Using SIESTA with PBE, maximum atomic spin moment and degree of spin polarisation near the Fermi level were computed for 11 crystals of space group Cmmm, and these values make up the table below. Structural relaxation was not part of these runs: it had been done before with PBEsol.

```
crystal   max. spin moment of an atom (μB)  degree of spin polarisation (%)
Fe3Co2Ni                               2.8                               71
NaMnH4                                 2.9                               69
VSnS4                                  1.2                               66
FeCo3                                  2.5                               66
TaCrSe4                                2.6                               53
Mn3AuPd2                               3.9                               50
Fe2CoAg                                2.8                               45
MnCu3                                  3.4                               36
HfCr3N4                                2.6                               30
Fe7Ni                                  2.5                               23
TaMn3Zn4                               3.0                               17
```

For this set, knowing degree of spin polarisation near the Fermi level tells us little about maximum atomic spin moment. Of all entries, Fe3Co2Ni shows the highest degree of spin polarisation near the Fermi level (71 %), while TaMn3Zn4 shows the lowest (17 %). The 3 crystals that contain cobalt have a mean degree of spin polarisation near the Fermi level of 61 %. The others average 43 %.